# The Young's modulus, density, transverse speed of sound and Poisson's ratio of crystals of four elements

I used MACE 0.3.16 with MACE-MPA-0+D3(BJ) to calculate the Young's modulus, density, transverse speed of sound and Poisson's ratio for 11 crystals of four elements. The table gives the values I obtained.

| crystal | structure | Young's modulus (GPa) | density (g/cm³) | transverse speed of sound (km/s) | Poisson's ratio |
|---|---|---|---|---|---|
| CaAl2Ga2O7 | P-1 | 105.6 | 3.6 | 3.3 | 0.3318 |
| Sc3Al4GaN8 | Cm | 180.0 | 3.7 | 4.3 | 0.3170 |
| K3Na3Sb2O8 | P2 | 54.6 | 3.9 | 2.3 | 0.3475 |
| ZrTi5N4O6 | Cm | 187.9 | 4.2 | 4.1 | 0.3080 |
| Y2Al3GaN6 | Cm | 146.9 | 4.5 | 3.5 | 0.3378 |
| Li3TaNb2O9 | Cm | 75.4 | 4.6 | 2.4 | 0.4106 |
| Ba2CuAgO3 | Cm | 42.9 | 5.3 | 1.7 | 0.3488 |
| KNaTa2O6 | R3 | 101.8 | 6.1 | 2.6 | 0.2711 |
| HfTiSn2O8 | Imm2 | 233.8 | 6.8 | 3.6 | 0.3010 |
| CdBiBrO2 | P2_1/m | 49.4 | 7.2 | 1.6 | 0.3238 |
| BaSrHf2O6 | Cmcm | 231.5 | 7.9 | 3.4 | 0.2600 |

I found the highest Poisson's ratio for Li3TaNb2O9, at 0.4106, while the lowest belongs to BaSrHf2O6, at 0.2600. There is a rough trend in the table. The crystals with a higher Young's modulus usually have a lower Poisson's ratio. An example that breaks the pattern is Sc3Al4GaN8 compared with KNaTa2O6. Its Young's modulus (180.0 GPa) is higher than that of KNaTa2O6 (101.8 GPa), and still its Poisson's ratio (0.3170) is higher than the 0.2711 of KNaTa2O6. Calculations of this kind say nothing about whether all of these crystals can be made, and a few of them have only been described on paper.